Crystals of space group C2/m, calculated formation energy, density, effective hole mass and minimum direct gap

This table holds calculated values of the formation energy, density, effective hole mass and minimum direct gap for 9 crystals of space group C2/m. All calculations used PBEsol and were run in VASP.

```
crystal	formation energy (eV/atom)	density (g/cm³)	hole mass (mₑ)	minimum direct gap (eV)
YAlIn2N4	-0.62	6.9	0.446	1.4
Sc2AlIn2N5	-0.96	6.2	0.713	1.6
Ga4SiO8	-2.14	5.3	3.382	2.6
Ca5SeS4	-2.17	2.9	0.493	2.5
LaTaPb2O6	-2.38	9.0	0.819	1.9
Lu2Sn2O7	-2.59	6.9	2.109	2.7
TiSi3O8	-2.85	4.2	1.435	1.7
Ca3V2O8	-2.92	3.5	2.188	3.6
ZrHfTi2O8	-3.32	6.0	1.996	2.1
```

- At the top of the range in effective hole mass sits Ga4SiO8 with 3.382 mₑ, and at the bottom YAlIn2N4 with 0.446 mₑ.
- The minimum direct gap and the effective hole mass broadly follow each other in this table: where one is larger, the other is mostly larger.
- Compare Ca5SeS4 and TiSi3O8: Ca5SeS4 has a larger minimum direct gap, 2.5 eV against 1.7 eV, and still its effective hole mass of 0.493 mₑ is smaller than the 1.435 mₑ of TiSi3O8.
- Splitting the table helps here: 6 crystals contain oxygen, with a mean effective hole mass of 1.988 mₑ, while the other crystals average 0.551 mₑ.